## Computed ionisation energy, minimum direct gap and electron affinity for a set of films that contain silicon

We begin with a table of 19 films that contain silicon and their ionisation energy, minimum direct gap and electron affinity. The values come from calculations with PBE0@PBE, carried out in GPAW. The crystal structures were relaxed beforehand with r2SCAN, a different method from the one used for these values.

```
crystal         crystal structure              film  ionisation energy (eV)  minimum direct gap (eV)  electron affinity (eV)
Si2Sn(100)                  I-4m2   6.1 Å, H-capped                     5.3                    2.317                   2.953
HfSiO4(110)              I4_1/amd             7.0 Å                     9.5                    6.863                   2.642
SiGe(110)             zinc blende   5.9 Å, H-capped                     5.4                    2.818                   2.557
SiO2(0001)                 P3_221             9.1 Å                    10.1                    6.564                   3.637
Si5Ge(100)                   Imm2   7.8 Å, H-capped                     5.4                    2.552                   2.860
Al2Si2O7(001)                C2/c            13.2 Å                     8.3                    7.187                   1.131
SnSiO4(100)               P-42_1m             9.1 Å                     9.1                    4.600                   4.497
HfSiC2(11-20)                 R3m             8.3 Å                     4.5                    2.263                   2.408
ZrSiO4(110)              I4_1/amd             7.0 Å                     9.4                    6.955                   2.456
Li2SiO3(110)               Cmc2_1             4.7 Å                     7.3                    6.178                   1.128
SiGe5(010)                   Imm2  18.2 Å, H-capped                     4.9                    2.026                   3.069
SiC(10-10)                 P6_3mc  10.7 Å, H-capped                     5.9                    4.228                   1.716
Si2Ge3Sn(010)                Imm2  18.2 Å, H-capped                     4.8                    1.756                   3.026
LiSi2N3(110)               Cmc2_1             4.6 Å                     6.5                    5.484                   1.194
ZrSiC2(11-20)                 R3m             9.9 Å                     4.3                    2.309                   2.188
Si3Sn(110)                   C2/m  11.6 Å, H-capped                     5.4                    3.066                   3.089
Al2SiGeO7(010)                 Cm             3.9 Å                     7.5                    3.764                   3.691
SiGeO4(110)                C222_1            15.0 Å                    10.0                    7.088                   2.966
ZnSi2SnO6(001)               C2/c             5.1 Å                     7.9                    6.005                   1.968
```

There is a tendency in the table for the minimum direct gap to be larger where the ionisation energy is higher. SiO2(0001) and Al2Si2O7(001) are one example that goes against this tendency. SiO2(0001) has the higher ionisation energy (10.1 eV against 8.3 eV), but its minimum direct gap is smaller: 6.564 eV against 7.187 eV. The minimum direct gap ranges from 1.756 eV for Si2Ge3Sn(010) to 7.187 eV for Al2Si2O7(001).